For 15 crystals that contain fluorine, the minimum direct gaps were obtained from PBE+U calculations in GPAW and are collected in the following table. All calculations were performed on geometries previously relaxed with PBEsol. The values of the mean atomic mass follow from the formula of each crystal and are not computed quantities.

| crystal | mean atomic mass (u) | minimum direct gap (eV) |
|---|---|---|
| LiTaF3 (R-3) | 48.98 | 0.397 |
| CsRbNiF6 (F-43m) | 43.45 | 2.642 |
| K2AgF3 (P-3m1) | 40.51 | 2.126 |
| KNa2TlF6 (Fm-3m) | 40.34 | 3.780 |
| KNa2IrF6 (Fm-3m) | 39.13 | 1.498 |
| CsKNiF6 (F-43m) | 38.30 | 2.630 |
| CsNaNiF6 (F-43m) | 36.51 | 2.610 |
| CsLiNiF6 (F-43m) | 34.73 | 2.589 |
| ZnF2 (rutile) | 34.46 | 3.538 |
| NiF2 (rutile) | 32.23 | 5.458 |
| FeF2 (rutile) | 31.28 | 2.871 |
| MnF2 (rutile) | 30.98 | 3.657 |
| KNa2ScF6 (Fm-3m) | 24.40 | 5.163 |
| LiVF3 (R-3) | 22.98 | 4.169 |
| KNa2AlF6 (Fm-3m) | 22.60 | 5.345 |

The largest minimum direct gap in the table is found for NiF2 (5.458 eV), and the smallest for LiTaF3 (0.397 eV). A tendency for the mean atomic mass to be lower in crystals whose minimum direct gap is larger can be seen in the table. A deviation is observed for KNa2TlF6 compared with CsLiNiF6. Its minimum direct gap is larger (3.780 eV against 2.589 eV), but its mean atomic mass (40.34 u) is higher than that of CsLiNiF6 (34.73 u).